This entry collects 10 point defects in crystals that contain antimony. For each one I list the distance to the site's neighbours and density of states near the Fermi level, calculated in VASP at the PBE level.

```
crystal    crystal structure                                              defect  mean distance to neighbours (Å)  DOS within 0.4 eV of the Fermi level (states/eV per atom)
In4Sb2AsP                R3m  6.25% Si, −0.5% biaxial strain in the (0001) plane                             2.50                                                       0.13
In2SbP                   R3m                          Ge-doped, cell of 28 atoms                             2.61                                                       0.14
Ga3Sb2As                P3m1                          Se-doped, cell of 24 atoms                             2.67                                                       0.12
AlInSbP                 P3m1                          Cd-doped, cell of 36 atoms                             2.70                                                       0.13
GaInSbAs                P3m1  11.1% Sn, +0.5% biaxial strain in the (0001) plane                             2.74                                                       0.16
Cu2Sb                 P4/nmm                          Pd-doped, cell of 24 atoms                             2.77                                                       0.32
AuSb2                   Pa-3                                            12.5% Zn                             2.80                                                       0.42
BaPd2BiSb               Pmm2                                              25% Au                             2.85                                                       0.46
In2Bi3Sb               P-6m2                          Si-doped, cell of 24 atoms                             2.92                                                       0.57
Sb                      C2/m   3.12% Sn, −1% biaxial strain in the (10-10) plane                             2.97                                                       0.24
```

The distance to the site's neighbours runs from 2.50 Å for In4Sb2AsP with 6.25% Si up to 2.97 Å for Sb with 3.12% Sn. On the whole the distance to the site's neighbours goes up with the density of states near the Fermi level, with some exceptions. Compare AuSb2 with 12.5% Zn and Sb with 3.12% Sn. The density of states near the Fermi level of AuSb2 with 12.5% Zn is higher (0.42 states/eV per atom against 0.24 states/eV per atom), and still its distance to the site's neighbours is smaller (2.80 Å against 2.97 Å).